**Crystals of space group C2/c: net spin moments per atom**

We calculated the net spin moments per atom of 11 crystals of space group C2/c. The method was r2SCAN, and the runs were done in VASP. All structures had already been relaxed with PBE+U. The values here were calculated on those structures. The mean atomic mass is given by the composition. The calculations do not produce it.

```
crystal,net moment per atom (μB),mean atomic mass (u)
LiMnNiF6,0.67,26.06
CaMnF5,0.00,27.14
Ca3ScMnO6,0.36,28.74
V3RuO9,0.08,30.61
MnZnF5,0.00,30.76
Ca3CoGe2O8,0.00,32.32
MnFeCoO4,0.84,33.39
CoAgGe2O6,0.00,40.81
BaGa2Ni2O7,0.00,42.18
V2Sb3O8,0.23,45.78
LiCoRe2O8,0.17,47.19
```

The mean atomic mass and the net spin moment per atom do not track each other here. Knowing one tells you little about the other. Look at the 5 crystals that contain manganese. On average their net spin moment per atom is 0.37 μB. For the rest it is 0.08 μB.